Crystals that contain sulfur: calculated band gaps

The table below lists the band gaps of 16 crystals that contain sulfur, as calculated with PBEsol in GPAW with local orbitals. All crystal structures had been relaxed with PBE before the present calculations were made. The mean atomic mass listed in the table is obtained from the formula and not from the calculations.

| crystal | band gap (eV) | mean atomic mass (u) |
|---|---|---|
| MgBeS4 (P2_1/c) | 1.99 | 26.93 |
| CaBeS4 (P2_1/c) | 1.84 | 29.56 |
| SrBeS4 (P2_1/c) | 0.74 | 37.48 |
| Ge2CSO (Cc) | 1.53 | 41.07 |
| MnS (I-4m2) | 1.09 | 43.50 |
| ZnS (wurtzite) | 1.92 | 48.72 |
| KAg2PS4 (I-42m) | 1.09 | 51.76 |
| K3NbAg6P2S12 (I222) | 1.04 | 54.34 |
| HfCu4S4 (I-42m) | 1.41 | 62.32 |
| Ta3SbS10 (Pm) | 0.20 | 70.37 |
| Ge2Te2SeS (C2/m) | 0.00 | 85.25 |
| Sn2Te2SeS (C2/m) | 0.00 | 100.61 |
| PbS (rock salt) | 0.43 | 119.63 |
| Hf2Te2SeS (C2/m) | 0.00 | 120.54 |
| Pb2Te2SeS (C2/m) | 0.00 | 130.11 |
| Pb3TeSeS (P3m1) | 0.54 | 143.37 |

Substituting one element by its heavier group neighbours lowers the band gap step by step (MgBeS4 1.99 eV, CaBeS4 1.84 eV, SrBeS4 0.74 eV). In general, crystals with a higher mean atomic mass have a smaller band gap, although the relation is not strict.

This does not hold for Pb3TeSeS and Ge2Te2SeS. The mean atomic mass is 143.37 u for Pb3TeSeS and 85.25 u for Ge2Te2SeS, whereas the band gap is 0.54 eV for Pb3TeSeS and 0.00 eV for Ge2Te2SeS, so that the band gap of Pb3TeSeS is larger. For the 5 crystals in the table that contain selenium, the mean band gap amounts to 0.11 eV. The remaining crystals average 1.21 eV. The calculations say nothing about whether these crystals can be made, and some of them have so far existed only on paper.